The table below gives the density of states near the Fermi level and net spin moment per atom of 16 crystals of space group P-6m2, all calculated with PBE in GPAW 26.7.0. Before these calculations, the structures were relaxed with PBE+D3(BJ).

```
crystal,DOS within 0.2 eV of the Fermi level (states/eV per atom),net moment per atom (μB)
ReWSe4,0.575,0.00
TiReSe4,0.703,0.05
ReMoTe4,0.587,0.07
ReMoSe2S2,0.462,0.07
MoPF,0.782,0.08
VInSe2S2,0.645,0.10
MoAsF,0.758,0.11
VBiS4,0.685,0.12
VReSe4,0.824,0.12
VMoS4,0.316,0.12
VSbAs2Br2,0.425,0.14
NbVSe2S2,0.732,0.15
VSbAs2I2,0.610,0.16
VInTe2Se2,0.644,0.20
MoSbF,0.774,0.34
VFeSe2S2,0.521,0.35
```

The net spin moment per atom and the density of states near the Fermi level show no clear relation in this table. Moving one element down its group, as in MoPF 0.782 states/eV per atom, MoAsF 0.758 states/eV per atom, MoSbF 0.774 states/eV per atom, does not change the density of states near the Fermi level in one direction throughout.

Splitting the table gives a mean density of states near the Fermi level of 0.771 states/eV per atom for the 3 crystals that contain fluorine and of 0.595 states/eV per atom for all others. The density of states near the Fermi level ranges from 0.316 states/eV per atom for VMoS4 to 0.824 states/eV per atom for VReSe4.

It should be borne in mind that calculations of this sort cannot establish whether all of these crystals can be made. Some exist only on paper.